Calculations with PBE, run in CP2K 2026.2, supplied the maximum atomic spin moment and gap between filled and empty levels of the 9 point defects in crystals that contain germanium collected in the table below. Before these calculations, the crystal structures had been relaxed with a different method, PBEsol.

```
crystal   crystal structure                                      defect  max. spin moment of an atom (μB)  gap between filled and empty levels (eV)
SiGe3O8                  C2                                    6.25% Cl                              0.64                                     0.822
GeO2               P4_2/mnm                  Fe-doped, cell of 24 atoms                              1.69                                     0.673
SiGeN2O                P2_1                                     12.5% S                              0.65                                     0.452
HfGeO4               Pmn2_1                   V-doped, cell of 24 atoms                              1.05                                     0.293
Si2GeN4                  Pm                  Sb-doped, cell of 28 atoms                              0.51                                     0.132
Si5GeN8                  Pm   N vacancy (site 1 of 8), cell of 27 atoms                              0.61                                     0.065
MgGeN2                 R-3m  middle pair of C dopants, cell of 28 atoms                              0.00                                     0.000
Si3Ge3N8                 R3  N vacancy (next to 3 Ge), cell of 27 atoms                              0.23                                     0.000
Ge3N4                 Fd-3m                  Al-doped, cell of 28 atoms                              0.12                                     0.000
```

The 4 crystals in the table that contain oxygen have a mean gap between filled and empty levels of 0.560 eV, compared with 0.039 eV for the rest. In most cases, the crystals with the larger gap between filled and empty levels are also the ones with the larger maximum atomic spin moment. Not every crystal follows suit. Although SiGe3O8 with 6.25% Cl exceeds V-doped HfGeO4 in gap between filled and empty levels, with 0.822 eV against 0.293 eV, its maximum atomic spin moment of 0.64 μB is smaller than that of V-doped HfGeO4, which is 1.05 μB.